**Results for films with (0001) faces: electron affinity and ionisation energy**

We calculate the electron affinity and ionisation energy of 9 films with (0001) faces with LAK in VASP, and the table below gives the results. Before these calculations, PBEsol relaxes all crystal structures.

```
crystal        crystal structure                    film  electron affinity (eV)  ionisation energy (eV)
Na3Bi(0001)             P6_3/mmc                  19.3 Å                     2.7                    2.83
Si2SeO3(0001)                  –  7 Å, Se at the surface                     3.9                    6.79
Si3N4(0001)               P6_3/m                   5.8 Å                     3.5                    6.44
Te(0001)                  P3_121                  11.9 Å                     4.8                    5.19
GeO2(0001)                P3_121                   9.5 Å                     4.4                    8.74
SiO2(0001)                P3_121                   9.1 Å                     4.5                    8.76
Ba3GaN3(0001)             P6_3/m                  11.4 Å                     2.1                    2.94
SnO2(0001)                P3_221                  10.4 Å                     5.4                    7.67
C(0001)                 P6_3/mmc        10.4 Å, H-capped                     0.5                    3.36
```

Of all entries, SnO2(0001) shows the largest electron affinity (5.4 eV) and C(0001) the smallest electron affinity (0.5 eV). As a tendency, the table pairs a larger electron affinity with a higher ionisation energy. Na3Bi(0001) and C(0001) go against this tendency: Na3Bi(0001) has the larger electron affinity (2.7 eV against 0.5 eV), yet its ionisation energy is lower, 2.83 eV against 3.36 eV. Among the crystals that contain oxygen, 4 in all, the mean electron affinity is 4.5 eV. For the rest it is 2.7 eV.